### Properties of crystals that contain scandium: Debye temperature, shear modulus, longitudinal speed of sound and elastic constant C33

Listed here are Debye temperature, shear modulus, longitudinal speed of sound and elastic constant C33 for 9 crystals that contain scandium. The values were obtained from calculations with MACE-MPA-0 in MACE.

| crystal | elastic Debye temperature (K) | shear modulus (GPa) | longitudinal speed of sound (km/s) | C33 (GPa) |
|---|---|---|---|---|
| YScN2 (I4_1/amd) | 702 | 129.27 | 8.4 | 373.0 |
| Sc2Al2InN5 (R-3m) | 701 | 110.81 | 8.4 | 390.9 |
| ScAl2Ga5O12 (R3) | 641 | 91.99 | 7.8 | 317.3 |
| ScTaSi2O8 (I-4) | 624 | 93.48 | 7.6 | 268.9 |
| Lu2ScAlO6 (P4/mmm) | 549 | 106.01 | 6.5 | 359.6 |
| ScHfTaO6 (P4_2nm) | 518 | 97.13 | 6.7 | 431.3 |
| Y2ScInO6 (R3) | 481 | 62.76 | 6.6 | 186.2 |
| ScCuSn2O6 (R3) | 444 | 56.07 | 5.9 | 161.8 |
| Sc6TiTe2 (P-62m) | 270 | 24.38 | 4.4 | 69.5 |

The shear modulus is highest for YScN2 and lowest for Sc6TiTe2, with values of 129.27 GPa and 24.38 GPa respectively. In general, the shear modulus is higher where the elastic constant C33 is higher. An exception is seen for ScHfTaO6 and YScN2: ScHfTaO6 has the higher elastic constant C33 of the two (431.3 GPa against 373.0 GPa), yet its shear modulus is lower (97.13 GPa against 129.27 GPa).